Band gaps of crystals of two elements

Here are the band gaps of 8 crystals of two elements, as obtained from sX-LDA calculations with VASP 6.6.1. All geometries come from an earlier relaxation with r2SCAN+D3(BJ). The calculations do not produce the mean atomic mass. It is taken from the formula.

| crystal | structure | mean atomic mass (u) | band gap (eV) |
|---|---|---|---|
| GeSe2 | R-3m | 76.9 | 0.0 |
| NbSe2 | P6_3/mmc | 83.6 | 0.0 |
| TiS2 | CdI2 type | 37.3 | 0.4 |
| HfSe2 | R-3m | 112.1 | 0.6 |
| SnSe2 | R-3m | 92.2 | 0.7 |
| HfSe2 | CdI2 type | 112.1 | 0.8 |
| MoSe2 | P6_3/mmc | 84.6 | 1.1 |
| Sb2S3 | Pnma | 67.9 | 1.5 |

The band gap does not follow the mean atomic mass in any clear way across these crystals.